## Results on density, maximum zone-centre phonon frequency without LO shift and minimum optical phonon frequency for crystals that contain indium

The following table gives calculated values for 8 crystals that contain indium. The density, maximum zone-centre phonon frequency without LO shift and minimum optical phonon frequency were computed with PBEsol, and all runs were performed with SIESTA.

```
crystal	density (g/cm³)	max. phonon at Γ, no LO shift (cm⁻¹)	min. optical phonon at Γ (cm⁻¹)
InAu3 (Cu3Au type)	16.170	158.75	70.12
InAgAu (half-Heusler)	10.648	146.61	117.17
LuIn3 (Cu3Au type)	9.293	144.17	90.52
YIn3 (Cu3Au type)	7.532	168.53	95.61
InSe (I4/mcm)	5.937	230.09	-49.03
LiInO (P4/mmm)	5.689	377.67	76.84
NaIn (Fd-3m)	4.649	186.46	102.89
YInF6 (P4/mmm)	3.430	558.97	43.97
```

- Of the crystals in the table, YInF6 has the highest maximum zone-centre phonon frequency without LO shift, at 558.97 cm⁻¹, and LuIn3 the lowest, at 144.17 cm⁻¹.
- In general, the higher the maximum zone-centre phonon frequency without LO shift, the lower the density, with some exceptions.
- InAu3 and LuIn3 form an exception: the higher maximum zone-centre phonon frequency without LO shift belongs to InAu3 (158.75 cm⁻¹, compared with 144.17 cm⁻¹), whereas its density (16.170 g/cm³) is higher than that of LuIn3 (9.293 g/cm³).

Where a phonon frequency in the table is listed as negative, the frequency is in fact imaginary. This means that the crystal is not stable in the structure considered.